**Distance to the site's neighbours and change in volume per atom of point defects in crystals that contain oxygen**

So we have 15 point defects in crystals that contain oxygen. For each, the table shows the distance to the site's neighbours and change in volume per atom, calculated with MACE-MPA-0+D3(BJ). The code was MACE.

```json
[
  {"crystal": "Rb2MoO4", "crystal structure": "C2/m", "defect": "Cl-doped, cell of 28 atoms", "mean distance to neighbours (Å)": 2.38, "change in volume (%)": 4.37},
  {"crystal": "BaTiO3", "crystal structure": "Amm2", "defect": "25% Zr", "mean distance to neighbours (Å)": 2.11, "change in volume (%)": 4.28},
  {"crystal": "Li2TiGeO5", "crystal structure": "P4/nmm", "defect": "Bi-doped, cell of 36 atoms", "mean distance to neighbours (Å)": 2.22, "change in volume (%)": 4.07},
  {"crystal": "Bi2SeO2", "crystal structure": "I4/mmm", "defect": "Sb-doped, cell of 25 atoms", "mean distance to neighbours (Å)": 3.56, "change in volume (%)": 1.33},
  {"crystal": "ZrO2", "crystal structure": "Pnma", "defect": "6.25% N", "mean distance to neighbours (Å)": 2.12, "change in volume (%)": 1.12},
  {"crystal": "HfSn3O8", "crystal structure": "Pmmm", "defect": "Zr-doped, cell of 24 atoms", "mean distance to neighbours (Å)": 2.11, "change in volume (%)": 1.04},
  {"crystal": "ZnIn4CdO8", "crystal structure": "F-43m", "defect": "6.25% N", "mean distance to neighbours (Å)": 2.14, "change in volume (%)": 0.65},
  {"crystal": "GeSnO4", "crystal structure": "Cmmm", "defect": "N-doped, cell of 24 atoms", "mean distance to neighbours (Å)": 1.96, "change in volume (%)": 0.34},
  {"crystal": "Bi2S2O", "crystal structure": "P4/nmm", "defect": "25% P", "mean distance to neighbours (Å)": 2.52, "change in volume (%)": -0.20},
  {"crystal": "GeO2", "crystal structure": "P4_2/mnm", "defect": "B-doped, cell of 24 atoms", "mean distance to neighbours (Å)": 1.99, "change in volume (%)": -0.22},
  {"crystal": "BaSrTi2O6", "crystal structure": "Pm", "defect": "12.5% V", "mean distance to neighbours (Å)": 1.96, "change in volume (%)": -0.23},
  {"crystal": "SrTiO3", "crystal structure": "P4/mmm", "defect": "16.7% V, +1.5% biaxial strain in the (001) plane", "mean distance to neighbours (Å)": 1.95, "change in volume (%)": -0.30},
  {"crystal": "Ta2O5", "crystal structure": "Cmmm", "defect": "25% Pd", "mean distance to neighbours (Å)": 1.99, "change in volume (%)": -1.08},
  {"crystal": "ZnGeO3", "crystal structure": "Pnma", "defect": "Si-doped, cell of 40 atoms", "mean distance to neighbours (Å)": 1.83, "change in volume (%)": -1.43},
  {"crystal": "In2O3", "crystal structure": "R-3c", "defect": "25% Cu", "mean distance to neighbours (Å)": 2.05, "change in volume (%)": -6.66}
]
```

Now compare the change in volume per atom with the distance to the site's neighbours. A larger change in volume per atom mostly comes with a larger distance to the site's neighbours. But look at BaTiO3 with 25% Zr and Bi2S2O with 25% P. BaTiO3 with 25% Zr has the larger change in volume per atom, 4.28 % against -0.20 %. Yet its distance to the site's neighbours is smaller: 2.11 Å against 2.52 Å. Another exception is N-doped GeSnO4 and In2O3 with 25% Cu. Of the two, N-doped GeSnO4 has the larger change in volume per atom, 0.34 % to -6.66 %. Yet the distance to the site's neighbours of N-doped GeSnO4 is smaller, 1.96 Å to 2.05 Å. Which crystal has the largest change in volume per atom? That's Cl-doped Rb2MoO4, at 4.37 %. The smallest belongs to In2O3 with 25% Cu, at -6.66 %.